The following table covers 6 crystals of two elements. It shows their calculated band gaps, obtained with WC in Quantum ESPRESSO. A different method, HSE06, was used to relax the structures first. The mean atomic mass follows from the formula alone. No calculation of the crystal is needed for it.

| crystal | structure | band gap (eV) | mean atomic mass (u) |
|---|---|---|---|
| Li2O | Pnma | 5.71 | 9.96 |
| Ga2O3 | R-3c | 2.69 | 37.49 |
| In2O3 | R-3c | 1.11 | 55.53 |
| ZrO2 | P2_1/c | 3.66 | 41.07 |
| CdSe | zinc blende | 0.36 | 95.69 |
| Al2O3 | R-3c | 6.13 | 20.39 |

The band gap is largest for Al2O3 (6.13 eV) and smallest for CdSe (0.36 eV). Compare the columns for mean atomic mass and band gap. Where the mean atomic mass is higher, the band gap is mostly smaller. The tendency does not hold everywhere. Take ZrO2 and Ga2O3. The mean atomic mass of ZrO2 is 41.07 u and that of Ga2O3 is 37.49 u, so ZrO2 has the higher mean atomic mass. Even so, the band gap of ZrO2 is larger than that of Ga2O3, 3.66 eV compared with 2.69 eV.